## Values of static permittivity, formation energy and refractive index in crystals that contain nitrogen

The 11 crystals that contain nitrogen in the table below were calculated with PBE in the unnamed code, and for each we give the static permittivity, formation energy and refractive index.

| crystal | static relative permittivity | formation energy (eV/atom) | long-wavelength refractive index |
|---|---|---|---|
| Sc4GaN5 (C2/m) | 63 | −1.48 | 3.2 |
| Sc2InN3 (Immm) | 50 | −1.11 | 3.1 |
| Al3GaIn2N6 (P1) | 11 | −0.71 | 2.4 |
| ZnGeN2 (P2_1/c) | 11 | −0.09 | 2.4 |
| Zn4SiGe3N8 (P1) | 10 | −0.23 | 2.4 |
| AlGa4N5 (I-4m2) | 10 | −0.62 | 2.4 |
| AlGa2N3 (Cm) | 10 | −0.75 | 2.3 |
| Al3Ga5N8 (P3m1) | 10 | −0.78 | 2.3 |
| AlB2N3 (R3) | 9 | −0.93 | 2.2 |
| AlN (zinc blende) | 9 | −1.35 | 2.2 |
| B3PN2 (Cmc2_1) | 8 | −0.52 | 2.6 |

Comparing the static permittivity with the formation energy, no clear trend emerges across these crystals.